This table covers 12 crystals that contain cobalt. It gives their formation energy, maximum atomic spin moment and degree of spin polarisation near the Fermi level, calculated with PBE. The program was Quantum ESPRESSO 7.5.

```
crystal,structure,formation energy (eV/atom),max. spin moment of an atom (μB),degree of spin polarisation (%)
Mn3Co2Ni,P-3m1,-0.02,3.10,84.5
CoNi2Pd,P-6m2,0.06,1.91,71.1
Co2NiRh,R-3m,0.07,1.90,64.4
Co3NiCu2,C2/m,0.13,1.75,75.3
Co3Ir2,Immm,0.04,1.71,28.5
CoCu4Ag,Cm,0.21,1.62,65.9
CoAuPb4,I422,0.15,1.57,46.7
CoMo3,P4/mmm,0.17,1.51,10.0
CoRu4,R-3m,0.16,1.47,6.9
Co2Mo,cubic Laves,0.05,0.94,36.8
Ti2NbAl3Co2,Pmm2,-0.34,0.73,13.1
CoNiSi,P3m1,-0.42,0.13,9.6
```

In most cases a higher degree of spin polarisation near the Fermi level goes with a larger maximum atomic spin moment. This is a tendency, not a law. Not every pair fits. For CoAuPb4 the degree of spin polarisation near the Fermi level is 46.7 % and the maximum atomic spin moment is 1.57 μB. For Co3Ir2 they are 28.5 % and 1.71 μB. The maximum atomic spin moment of CoAuPb4 is smaller, although its degree of spin polarisation near the Fermi level is higher. The maximum atomic spin moment is largest for Mn3Co2Ni, 3.10 μB, and smallest for CoNiSi, 0.13 μB.